Table of electron affinity, ionisation energy and band gap: films with (11-20) faces

Below are the electron affinity, ionisation energy and band gap of 12 films with (11-20) faces, as calculated using PBEsol+D3 in SIESTA. The crystal structures were relaxed beforehand with PBEsol.

```
crystal,crystal structure,film,electron affinity (eV),ionisation energy (eV),band gap (eV)
ZnGeO3(11-20),R3c,7.5 Å,5.66,6.86,1.198
GaBiO3(11-20),R3c,8.3 Å,4.11,6.37,2.260
KBrO3(11-20),–,"12 Å, O at the surface",2.43,6.31,3.885
K2SBr2O5(11-20),–,"12 Å, S at the surface",3.12,6.17,3.045
LaGaO3(11-20),R-3c,5.5 Å,2.94,5.92,2.983
K2SeBr2O5(11-20),–,"12 Å, Se at the surface",3.37,5.67,2.307
AlIn3P4(11-20),P3m1,8.1 Å,3.60,5.38,1.783
Ga5As3P2(11-20),R3m,7.9 Å,3.99,5.03,1.043
GaSb(11-20),wurtzite,6.5 Å,4.36,4.87,0.514
CsLuS2(11-20),P6_3/mmc,3.9 Å,1.92,4.84,2.924
Mg3P2(11-20),P-3m1,10.3 Å,3.41,4.25,0.841
La2SO2(11-20),P-3m1,6.0 Å,1.46,3.79,2.334
```

The largest band gap belongs to KBrO3(11-20) (3.885 eV) and the smallest to GaSb(11-20) (0.514 eV). The data suggest that the band gap is generally smaller for crystals with a larger electron affinity. GaBiO3(11-20) and Mg3P2(11-20) are an exception: the electron affinity of GaBiO3(11-20) is larger (4.11 eV against 3.41 eV), but its band gap of 2.260 eV is larger than that of Mg3P2(11-20) (0.841 eV). K2SBr2O5(11-20) and La2SO2(11-20) should be flagged as well. In spite of the larger electron affinity of K2SBr2O5(11-20) (3.12 eV, compared with 1.46 eV for La2SO2(11-20)), the band gap of K2SBr2O5(11-20) is larger, at 3.045 eV against 2.334 eV. The 3 crystals that contain potassium have a mean band gap of 3.079 eV, against 1.764 eV for the remainder.